# Table of gap between filled and empty levels and defect formation energy for tellurium vacancies

The table lists the gap between filled and empty levels and defect formation energy of 20 tellurium vacancies. All values were calculated with rev-vdW-DF2 in Quantum ESPRESSO 7.5.

| crystal | crystal structure | defect | gap between filled and empty levels (eV) | defect formation energy (eV) |
|---|---|---|---|---|
| WMoTeS3 | P3m1 | Te vacancy, cell of 23 atoms | 0.111 | 1.45 |
| Ge2BiSb3Te8 | Pm | Te vacancy (site 8 of 8), cell of 27 atoms | 0.091 | 1.64 |
| W4Te7Se | Pm | Te vacancy (site 6 of 7), cell of 23 atoms | 0.300 | 2.59 |
| W2Mo2Te7S | Pm | Te vacancy (site 6 of 7), cell of 23 atoms | 0.000 | 2.49 |
| GeSb4Te7 | P-3m1 | Te vacancy (site 2 of 4), cell of 35 atoms | 0.113 | 1.60 |
| Mo4Te5SeS2 | Pm | Te vacancy (site 4 of 5), cell of 23 atoms | 0.000 | 2.33 |
| WMo3Te4Se4 | Pm | Te vacancy (site 2 of 4), cell of 23 atoms | 0.065 | 2.77 |
| Mo2TeS3 | P3m1 | Te vacancy, cell of 23 atoms | 0.109 | 1.50 |
| MoTeSe | Cm | Te vacancy (site 4 of 4), cell of 23 atoms | 0.000 | 2.67 |
| W2Mo2Te5Se3 | P3m1 | Te vacancy (site 1 of 5), cell of 35 atoms | 0.052 | 2.53 |
| Ge4TeSe2S | Pm | Te vacancy, cell of 31 atoms | 0.478 | 1.61 |
| WMoTe2Se2 | P-6m2 | Te vacancy, cell of 23 atoms | 0.229 | 2.25 |
| Mo4Te5S3 | Pm | Te vacancy (site 1 of 5), cell of 23 atoms | 0.000 | 2.58 |
| Mo4Te3Se3S2 | P3m1 | Te vacancy (site 2 of 3), cell of 35 atoms | 0.131 | 1.86 |
| WMoTe4 | P-6m2 | Te vacancy (next to 3 Mo), cell of 23 atoms | 0.144 | 2.82 |
| WMoTe3S | P3m1 | Te vacancy (site 1 of 3), cell of 23 atoms | 0.125 | 2.33 |
| Ge2TeSe | R3m | Te vacancy, cell of 27 atoms | 0.125 | 2.46 |
| ScGe2SbTe5 | P3m1 | Te vacancy (next to 6 Ge), cell of 35 atoms | 0.323 | 2.46 |
| Mo2Te2SeS | P3m1 | Te vacancy (site 2 of 2), cell of 23 atoms | 0.142 | 2.23 |
| GeSb2Te4 | R3m | Te vacancy (next to 3 Ge), cell of 27 atoms | 0.000 | 2.06 |

In defect formation energy, the Te vacancy in WMoTe4 leads the table with 2.82 eV. The Te vacancy in WMoTeS3 comes last with 1.45 eV. Here the defect formation energy does not follow the gap between filled and empty levels in any clear pattern. With 0.144 eV and 0.142 eV, the gap between filled and empty levels of the Te vacancy in WMoTe4 and the Te vacancy in Mo2Te2SeS is nearly the same. The defect formation energy of the Te vacancy in WMoTe4 is 2.82 eV, that of the Te vacancy in Mo2Te2SeS is 2.23 eV.